### Crystals that contain nickel compared by densities of states near the Fermi level

FLEUR calculations at the WC level gave the densities of states near the Fermi level of the 17 crystals that contain nickel listed here. The structures were relaxed beforehand with PBEsol. Mean atomic masses are taken from the formula and were not calculated.

| crystal | structure | mean atomic mass (u) | DOS within 0.2 eV of the Fermi level (states/eV per atom) |
|---|---|---|---|
| Fe6NiPt | P4/mmm | 73.61 | 1.023 |
| ScNi2Sn | Heusler | 70.26 | 0.636 |
| NbNi3 | I4/mmm | 67.25 | 0.415 |
| Co4Ni3Cu | P-4m2 | 59.42 | 1.115 |
| ZrNiSi2 | Pmn2_1 | 51.52 | 0.283 |
| NaNiSe2 | C2/c | 59.91 | 0.670 |
| Ni2Pd | CdI2 type | 74.60 | 1.641 |
| Ni3Sb | P6_3/mmc | 74.46 | 0.774 |
| In2NiAgPd | P3m1 | 100.52 | 0.516 |
| TaGaNi2 | Heusler | 92.01 | 0.546 |
| HfNiSiGe | Pmn2_1 | 84.47 | 0.317 |
| NiCu | C2 | 61.12 | 1.112 |
| NiSi | Pnma | 43.39 | 0.244 |
| NiSi | CsCl type | 43.39 | 0.283 |
| Fe6NiPd | P4/mmm | 62.52 | 1.038 |
| Al3NiRhIr | P4mm | 72.46 | 0.422 |
| CaNi2Si2 | I4/mmm | 42.73 | 0.580 |

The highest density of states near the Fermi level belongs to Ni2Pd, the lowest to NiSi (Pnma). The density of states near the Fermi level does not follow the mean atomic mass in any clear way here. Fe6NiPt (73.61 u) and Al3NiRhIr (72.46 u) nearly match in mean atomic mass. In density of states near the Fermi level they differ clearly, 1.023 states/eV per atom against 0.422 states/eV per atom.